Results for films with (101) faces: surface energy, density of states near the Fermi level and work function

The table lists the surface energy, density of states near the Fermi level and work function of 14 films with (101) faces, which we calculate with r2SCAN in VASP 6.6.1.

```
crystal        crystal structure    film  surface energy (J/m²)  DOS within 0.2 eV of the Fermi level (states/eV per atom)  work function (eV)
Cu2PS4(101)                I-42m  13.8 Å                   0.28                                                        0.9                5.88
NiIrSn4(101)              P4/mmm  14.5 Å                   0.72                                                        0.3                4.38
BaRh2As2(101)             I4/mmm  11.5 Å                   0.84                                                        0.5                4.05
TaSn2(101)                I4/mcm  10.8 Å                   1.06                                                        0.5                4.36
Sc2Sb(101)                P4/nmm   3.7 Å                   1.47                                                        1.7                2.31
BaIr2B2(101)              I4/mmm  11.1 Å                   1.49                                                        0.4                4.26
TiAu4(101)                  I4/m  10.1 Å                   1.53                                                        0.6                5.06
V5S4(101)                   I4/m   8.8 Å                   1.64                                                        0.7                3.78
Sc3AlCu2(101)             P4/mmm  12.3 Å                   1.68                                                        0.7                3.58
Zr2Ir(101)                I4/mcm  10.6 Å                   1.88                                                        1.0                3.75
Al3Fe4(101)               I4/mmm   8.7 Å                   2.19                                                        0.5                3.97
Nb8Au(101)                I4/mmm  12.7 Å                   2.47                                                        1.0                3.63
Ti5Ru4W(101)              P4/mmm   9.0 Å                   3.04                                                        0.6                3.66
Ti4AlRu5(101)             P4/mmm  11.9 Å                   3.12                                                        0.4                3.55
```

Cu2PS4(101) gives the lowest surface energy we find in this table, 0.28 J/m², while Ti4AlRu5(101) gives the highest surface energy, 3.12 J/m². Sorting the rows by work function shows that the surface energy mostly drops along the way, so a larger work function tends to mean a lower surface energy. The tendency does not hold for Al3Fe4(101) and Sc2Sb(101). Although Al3Fe4(101) has the larger work function of the two, 3.97 eV against 2.31 eV, its surface energy of 2.19 J/m² is higher than the 1.47 J/m² of Sc2Sb(101).